### Data on point defects in crystals that contain nitrogen: maximum atomic spin moment and gap between filled and empty levels

The table below lists the maximum atomic spin moment and gap between filled and empty levels of 6 point defects in crystals that contain nitrogen, all calculated with PBEsol in SIESTA 5.4.2. Before these calculations, all structures were relaxed with HSE06.

| crystal | crystal structure | defect | max. spin moment of an atom (μB) | gap between filled and empty levels (eV) |
|---|---|---|---|---|
| Si3Sn3N8 | C2 | Sn vacancy (site 2 of 2), cell of 27 atoms | 0.66 | 0.00 |
| Ge3N4 | P6_3/m | Cu-doped, cell of 42 atoms | 0.72 | 0.00 |
| AgCSN | Pnnm | Sb-doped, cell of 64 atoms | 0.39 | 0.13 |
| MgSiN2 | Pna2_1 | Se-doped, cell of 32 atoms | 0.37 | 0.40 |
| HC2N3 | Cmc2_1 | N interstitial, cell of 49 atoms | 0.54 | 0.43 |
| Si2N2O | Cmc2_1 | H-doped, cell of 60 atoms | 0.22 | 0.79 |

At one end of the range stands Cu-doped Ge3N4, whose maximum atomic spin moment of 0.72 μB is the largest in the table, and at the other end H-doped Si2N2O, with 0.22 μB. In general, a larger gap between filled and empty levels goes along with a smaller maximum atomic spin moment in this set. This is not without exceptions. The N interstitial in HC2N3, whose gap between filled and empty levels of 0.43 eV is larger than that of Sb-doped AgCSN (0.13 eV), has a maximum atomic spin moment of 0.54 μB, which is larger than the 0.39 μB of Sb-doped AgCSN.